Table of density of states near the Fermi level, change in volume per atom and distance to the site's neighbours for point defects in crystals that contain vanadium

This memo reports density of states near the Fermi level, change in volume per atom and distance to the site's neighbours for 8 point defects in crystals that contain vanadium. All values come from LDA calculations in Quantum ESPRESSO.

\begin{tabular}{lrrrrr}
\hline
crystal & crystal structure & defect & DOS within 0.4 eV of the Fermi level (states/eV per atom) & change in volume (\%) & mean distance to neighbours (Å) \\
\hline
TaV2N3 & P-6m2 & 8.33\% O & 0.157 & 0.18 & 2.079 \\
VO2 & P4\_2/mnm & N-doped, cell of 24 atoms & 0.687 & 0.39 & 1.836 \\
Hf2VN3 & P-3m1 & 25\% Zr & 0.517 & 0.45 & 2.238 \\
VC & rock salt & 6.25\% Ti & 0.513 & 0.74 & 2.072 \\
V4AlC3 & P6\_3/mmc & 16.7\% B & 0.377 & 0.86 & 2.095 \\
ZrVC2 & P4/mmm & N-doped, cell of 32 atoms & 0.398 & 2.64 & 2.309 \\
Sc2VN3 & P-3m1 & Hf-doped, cell of 24 atoms & 0.331 & 3.22 & 2.153 \\
VNi2 & Immm & 10\% Pt & 0.806 & 3.36 & 2.543 \\
\hline
\end{tabular}

The distance to the site's neighbours and the change in volume per atom mostly increase together across the table. The trend fails for Hf2VN3 with 25% Zr against V4AlC3 with 16.7% B: Hf2VN3 with 25% Zr leads in distance to the site's neighbours (2.238 Å against 2.095 Å), but its change in volume per atom is smaller (0.45 % against 0.86 %). VNi2 with 10% Pt tops the table in distance to the site's neighbours with 2.543 Å. N-doped VO2 sits at the bottom with 1.836 Å.